**Calculated mean nearest-neighbour distance and surface energy of films with (001) faces**

We collect here the mean nearest-neighbour distance and surface energy of 8 films with (001) faces. Each value was computed with PET-OMat-S using UPET.

| crystal | crystal structure | film | mean nearest-neighbour distance (Å) | surface energy (J/m²) |
|---|---|---|---|---|
| BaNi2As2(001) | C2/m | 3.9 Å | 2.48 | 0.548 |
| Y(001) | fcc | 10.0 Å | 3.49 | 0.768 |
| VCr2Te4(001) | C2/m | 12.3 Å | 2.66 | 0.784 |
| ZrN(001) | rock salt | 18.2 Å | 2.26 | 1.179 |
| Ta2NbSi2Ge4(001) | C222 | 6.7 Å | 2.64 | 1.436 |
| TiAl4(001) | Immm | 21.1 Å | 2.77 | 1.445 |
| Hf2TiC3(001) | Immm | 14.3 Å | 2.20 | 3.138 |
| Mo(001) | bcc | 9.5 Å | 2.64 | 3.141 |

At 3.141 J/m², the surface energy of Mo(001) is the highest in the set. At 0.548 J/m², that of BaNi2As2(001) is the lowest. The surface energy and the mean nearest-neighbour distance do not appear to be related in any clear way in these data.